### Table of lattice parameter a and density for crystals of space group Imm2

This table contains 6 crystals of space group Imm2. Their lattice parameter a and density were not taken from experiment but calculated with HISS in the unnamed code.

| crystal | a (Å) | density (g/cm³) |
|---|---|---|
| BaSrPb2O6 | 5.93 | 8.28 |
| BaSrHf2O6 | 5.84 | 8.03 |
| Ti2RuMoN2 | 4.16 | 7.88 |
| Li3CoNi5Ge3 | 3.98 | 7.59 |
| Ti2VMoN2 | 3.98 | 6.50 |
| Li3Co4Ni2Ge3 | 3.89 | 7.86 |

At the upper end of the range of lattice parameter a lies BaSrPb2O6 with 5.93 Å. At the lower end lies Li3Co4Ni2Ge3 with 3.89 Å. A tendency is seen for the density to be higher where the lattice parameter a is larger. Against this tendency, the density of Ti2VMoN2 (6.50 g/cm³) is lower than that of Li3Co4Ni2Ge3 (7.86 g/cm³), even though the lattice parameter a of Ti2VMoN2 (3.98 Å) is larger than that of Li3Co4Ni2Ge3 (3.89 Å).